The 11 crystals of two elements in the table below were calculated with PET-OMAD-S in UPET 0.3.1, and for each we give the elastic constant C13, bulk modulus and transverse speed of sound.

| crystal | structure | C13 (GPa) | bulk modulus (GPa) | transverse speed of sound (km/s) |
|---|---|---|---|---|
| IrRu | P-3m1 | 212.91 | 347.6 | 3.3 |
| HfN | NiAs type | 124.10 | 248.3 | 3.3 |
| TaRh | P4/mmm | 186.99 | 234.7 | 2.3 |
| BeO | wurtzite | 82.49 | 209.4 | 6.9 |
| Pd8Mo | I4/mmm | 177.23 | 207.2 | 2.4 |
| Zn4C3 | R-3m | 102.36 | 130.2 | 1.9 |
| ZrH2 | I4/mmm | 112.08 | 127.8 | 2.0 |
| Mg3P2 | P-3m1 | 33.74 | 61.9 | 3.5 |
| CdTe | wurtzite | 28.13 | 40.5 | 1.5 |
| Bi4Se3 | R-3m | 32.46 | 40.5 | 1.4 |
| BeH2 | P3_121 | 11.78 | 29.0 | 5.4 |

- Crystals with a higher bulk modulus tend to have a higher elastic constant C13 as well, though not necessarily without exceptions.
- BeO and ZrH2 run against this pattern. BeO has the higher bulk modulus (209.4 GPa vs. 127.8 GPa), and still its elastic constant C13, 82.49 GPa, is lower than the 112.08 GPa found for ZrH2.
- Although their bulk modulus is nearly identical, 209.4 GPa for BeO and 207.2 GPa for Pd8Mo, the two differ clearly in elastic constant C13, with 82.49 GPa and 177.23 GPa.
- Of all the entries, IrRu reaches the highest elastic constant C13 (212.91 GPa), while BeH2 has the lowest elastic constant C13 (11.78 GPa).